We use SIESTA 5.4.2 to calculate, with AM05, the degree of spin polarisation near the Fermi level, density of states near the Fermi level and maximum atomic spin moment of 19 crystals of three elements. The table collects the results. The structures come from an earlier relaxation with PBEsol. Unlike the other columns, the mean atomic mass is not a calculated result but follows from the formula.

| crystal | mean atomic mass (u) | degree of spin polarisation (%) | DOS within 0.2 eV of the Fermi level (states/eV per atom) | max. spin moment of an atom (μB) |
|---|---|---|---|---|
| CaRuO3 (I4/mcm) | 38 | 4.5 | 0.79 | 0.0 |
| NbCo4W (F-43m) | 85 | 4.6 | 1.70 | 0.1 |
| Co2WSi (Heusler) | 82 | 40.4 | 1.43 | 0.3 |
| Sr2VO4 (I4/mmm) | 41 | 80.1 | 0.32 | 0.7 |
| V2AlFe3 (P4/mmm) | 49 | 49.6 | 0.85 | 0.7 |
| KFe2As2 (I4/mmm) | 60 | 66.3 | 0.87 | 0.8 |
| HfVO4 (R-3m) | 49 | 100.0 | 0.49 | 1.1 |
| Nb2CoCu (P4/mmm) | 77 | 5.4 | 0.92 | 1.2 |
| Mn2AsP (Pmc2_1) | 54 | 51.7 | 0.53 | 1.5 |
| CoNi4Cu5 (P-6m2) | 61 | 25.2 | 0.94 | 1.6 |
| FeNi3B2 (Fmm2) | 42 | 26.7 | 0.79 | 1.7 |
| CrCo2Si (Heusler) | 49 | 92.0 | 0.62 | 2.0 |
| La2CrO4 (I4/mmm) | 56 | 48.7 | 0.36 | 2.2 |
| MnFe2Ni3 (P2/m) | 57 | 23.1 | 1.02 | 2.4 |
| La2FeO4 (I4/mmm) | 57 | 39.3 | 0.33 | 2.7 |
| NbCrO4 (I-4m2) | 35 | 69.6 | 0.14 | 2.7 |
| Fe2Ni3Pd3 (Pm) | 76 | 64.7 | 1.05 | 2.8 |
| Fe2Ni5Pt (P4/mmm) | 75 | 59.8 | 0.78 | 3.0 |
| MnFeNi6 (Fm-3m) | 58 | 26.9 | 0.82 | 3.1 |

MnFeNi6 has the largest maximum atomic spin moment in the table, 3.1 μB, and CaRuO3 has the smallest maximum atomic spin moment, 0.0 μB. Here the maximum atomic spin moment gives no clear guide to the density of states near the Fermi level.